Computed values of mean nearest-neighbour distances for crystals of space group C2/c

For this report I calculated the mean nearest-neighbour distances of 6 crystals of space group C2/c with SevenNet-0, using SevenNet 0.13.0, and the results are collected in the table. I did not calculate the mean atomic mass, since it can be worked out from the chemical formula alone.

| crystal | mean nearest-neighbour distance (Å) | mean atomic mass (u) |
|---|---|---|
| SiO2 | 1.6200 | 20.03 |
| MgSiO3 | 1.7114 | 20.08 |
| Mg3Al2N4 | 1.9814 | 20.32 |
| Al2Ge2O7 | 1.7573 | 28.29 |
| Zr2CN | 2.3118 | 52.12 |
| Cu2PbO2 | 1.9505 | 73.26 |

Of all the crystals in the table, Zr2CN has the largest mean nearest-neighbour distance (2.3118 Å) and SiO2 the smallest (1.6200 Å). There is a rough trend in the table. The crystals with a larger mean nearest-neighbour distance usually also have a higher mean atomic mass. An example that breaks the pattern is Mg3Al2N4 compared with Al2Ge2O7. Its mean nearest-neighbour distance (1.9814 Å) is larger than that of Al2Ge2O7 (1.7573 Å), and still its mean atomic mass (20.32 u) is lower than the 28.29 u of Al2Ge2O7.